Calculated density, degree of spin polarisation near the Fermi level, lattice parameter a and density of states near the Fermi level of crystals with the cubic perovskite structure

For 6 crystals with the cubic perovskite structure, the table gives the density, degree of spin polarisation near the Fermi level, lattice parameter a and density of states near the Fermi level. The calculations used PBE as implemented in SIESTA.

| crystal | density (g/cm³) | degree of spin polarisation (%) | a (Å) | DOS within 0.2 eV of the Fermi level (states/eV per atom) |
|---|---|---|---|---|
| KCoF3 | 3.8 | 100 | 4.09 | 0.98 |
| KFeF3 | 3.5 | 100 | 4.16 | 0.86 |
| SrCoO3 | 5.7 | 74 | 3.84 | 0.68 |
| BaRuO3 | 7.1 | 4 | 4.05 | 0.45 |
| BaMnO3 | 6.4 | 93 | 3.96 | 0.44 |
| CaFeO3 | 4.4 | 27 | 3.78 | 0.21 |

The density of states near the Fermi level ranges from 0.21 states/eV per atom for CaFeO3 to 0.98 states/eV per atom for KCoF3. Where the lattice parameter a is larger, the density of states near the Fermi level is usually higher too. An exception is KFeF3. Its lattice parameter a is larger than that of KCoF3 (4.16 Å against 4.09 Å), but its density of states near the Fermi level is lower: 0.86 states/eV per atom against 0.98 states/eV per atom.